Table of density, mean nearest-neighbour distance and formation energy for crystals of space group R-3m

The table lists the density, mean nearest-neighbour distance and formation energy of 6 crystals of space group R-3m. All values come from calculations with PET-OMat-S in UPET.

| crystal | density (g/cm³) | mean nearest-neighbour distance (Å) | formation energy (eV/atom) |
|---|---|---|---|
| GdY | 6.27 | 3.5824 | 0.0227 |
| Al2Cu2Ag | 6.59 | 2.6087 | -0.0378 |
| Zr3HfN4 | 8.78 | 2.2776 | -1.8195 |
| ThPb | 11.95 | 3.4686 | -0.1563 |
| Ta2VC2 | 12.06 | 2.1463 | -0.5785 |
| Ta4MoC5 | 13.20 | 2.2203 | -0.4844 |

The mean nearest-neighbour distance and the formation energy mostly rise together: a larger mean nearest-neighbour distance usually comes with a higher formation energy. Compared with Ta2VC2, Zr3HfN4 has a larger mean nearest-neighbour distance (2.2776 Å against 2.1463 Å) and still a formation energy that is lower (-1.8195 eV/atom against -0.5785 eV/atom). Of all entries, GdY has the highest formation energy (0.0227 eV/atom) and Zr3HfN4 the lowest formation energy (-1.8195 eV/atom).